Below are 10 crystals of the CsCl type that contain lead with their lattice parameter a and density of states near the Fermi level, all computed at the r2SCAN level using VASP.

| crystal | a (Å) | DOS within 0.2 eV of the Fermi level (states/eV per atom) |
|---|---|---|
| ThPb | 3.93 | 1.668 |
| IrPb | 3.37 | 1.301 |
| RhPb | 3.35 | 1.134 |
| SnPb | 3.87 | 0.587 |
| CoPb | 3.29 | 0.515 |
| InPb | 3.87 | 0.478 |
| NaPb | 3.79 | 0.392 |
| AgPb | 3.62 | 0.332 |
| LiPb | 3.54 | 0.326 |
| PbS | 3.64 | 0.215 |

Within this set, lattice parameter a and density of states near the Fermi level appear unrelated. Down the group, the density of states near the Fermi level rises at every step: CoPb 0.515 states/eV per atom, RhPb 1.134 states/eV per atom, IrPb 1.301 states/eV per atom.